# Properties of crystals that contain gallium: volume per atom and density of states at the Fermi level

Using VASP 6.6.1, the volume per atom and density of states at the Fermi level of 7 crystals that contain gallium were calculated with PBEsol. The results are tabulated below. Values of mean atomic mass are taken from the formula and were not calculated.

```
crystal            volume per atom (Å³)  DOS at the Fermi level (states/eV per atom)  mean atomic mass (u)
Ga3Sn5 (R-3m)                     23.72                                         0.43                   100
Ga3In5 (C2/m)                     22.89                                         0.42                    98
AlGa2AsP4 (P-4m2)                 21.25                                         0.17                    46
Ga2TeS (R-3m)                     20.84                                         0.42                    75
GaPd2 (P-62m)                     14.35                                         0.38                    94
AlGa2SbN4 (P3m1)                  12.54                                         0.33                    43
GaInN2 (P4/mmm)                   11.19                                         0.13                    53
```

The density of states at the Fermi level ranges from 0.13 states/eV per atom for GaInN2 to 0.43 states/eV per atom for Ga3Sn5. In general, the density of states at the Fermi level is higher where the mean atomic mass is higher. An exception is seen for GaInN2 and AlGa2SbN4: GaInN2 has the higher mean atomic mass of the two (53 u against 43 u), yet its density of states at the Fermi level is lower (0.13 states/eV per atom against 0.33 states/eV per atom).